Point defects in crystals that contain tungsten: distance to the site's neighbours, change in volume per atom and density of states near the Fermi level

Here are 15 point defects in crystals that contain tungsten. We calculated their distance to the site's neighbours, change in volume per atom and density of states near the Fermi level with PBEsol, using the unnamed plane-wave code.

```
crystal     crystal structure                      defect  mean distance to neighbours (Å)  change in volume (%)  DOS within 0.4 eV of the Fermi level (states/eV per atom)
HfWO5                      Pm   F-doped, cell of 28 atoms                            2.000                −0.759                                                       0.06
WN                   P6_3/mmc  Ta-doped, cell of 32 atoms                            2.228                 0.370                                                       0.34
Hf3W3C5                    Cm                       20% B                            2.246                 1.972                                                       0.29
Zr3WMo2N6                  R3                    16.7% Hf                            2.253                −0.247                                                       0.26
TaNb2WO8                 Cmm2                      25% Sb                            2.271                 3.256                                                       0.35
WP                    WC type   B-doped, cell of 36 atoms                            2.366                −1.242                                                       0.40
Zr2W2C3                   R3m  Cl-doped, cell of 28 atoms                            2.507                 3.525                                                       0.38
TiWPC                     R3m   O-doped, cell of 28 atoms                            2.539                −0.980                                                       0.46
WMoSi4                   Imma  Ge-doped, cell of 36 atoms                            2.637                 0.478                                                       0.13
W3Mo2                    Fmmm                    4.76% Nb                            2.740                 0.288                                                       0.54
W3MoSi4Ge4               I4mm                       5% In                            2.741                 1.005                                                       0.20
W2B                    I4/mcm  Mo-doped, cell of 24 atoms                            2.750                −0.097                                                       0.55
Ir3W                 P6_3/mmc  Ag-doped, cell of 24 atoms                            2.757                 0.632                                                       0.59
TiWSiGe                  Pmm2  Ta-doped, cell of 32 atoms                            2.817                 0.643                                                       0.48
W                       Pm-3n                    12.5% Ti                            2.920                −0.312                                                       0.66
```

For the distance to the site's neighbours, the two ends are W with 12.5% Ti at 2.920 Å and F-doped HfWO5 at 2.000 Å. Put the distance to the site's neighbours next to the density of states near the Fermi level. Mostly, when one goes up, so does the other. The trend isn't perfect. Compare W3MoSi4Ge4 with 5% In with B-doped WP. Distance to the site's neighbours: 2.741 Å and 2.366 Å. Density of states near the Fermi level: 0.20 states/eV per atom and 0.40 states/eV per atom. So W3MoSi4Ge4 with 5% In has the larger distance to the site's neighbours, but its density of states near the Fermi level is lower.